Ionisation energy and electron affinity calculated for films that contain tin

The ionisation energy and electron affinity shown here were obtained from LDA calculations in GPAW 26.7.0 for 9 films that contain tin. Before these calculations, all structures had been relaxed with PBEsol.

```
crystal            crystal structure                     film  ionisation energy (eV)  electron affinity (eV)
SnSiO4(100)                   Pmn2_1                    4.4 Å                     7.1                    7.02
SnF2(101)                   P4_12_12                    8.6 Å                     5.9                    2.57
SnO2(110)                     rutile                   13.5 Å                     7.7                    7.06
TiSnS4(110)                     Imma                   10.0 Å                     6.4                    5.60
Ge2SnTe2Se(010)                   Cm                   10.4 Å                     4.7                    4.23
Sn2PbTe3(001)                      –  10 Å, Sn at the surface                     4.4                    4.08
GeSnO4(100)                     Cmmm                   12.9 Å                     8.2                    7.58
Zr2AuIrSn2(11-20)                R3m                    4.5 Å                     4.4                    4.22
Ge3Sn(11-20)                    P3m1          8.3 Å, H-capped                     4.6                    3.50
```

For the 3 crystals that contain oxygen, the mean ionisation energy came to 7.7 eV, compared with 5.1 eV for all the others. When the crystals were compared, those with a higher ionisation energy mostly also had a larger electron affinity. This did not hold for SnF2(101) and Zr2AuIrSn2(11-20). The ionisation energy of SnF2(101) was higher, 5.9 eV against 4.4 eV, yet its electron affinity was smaller, 2.57 eV against 4.22 eV.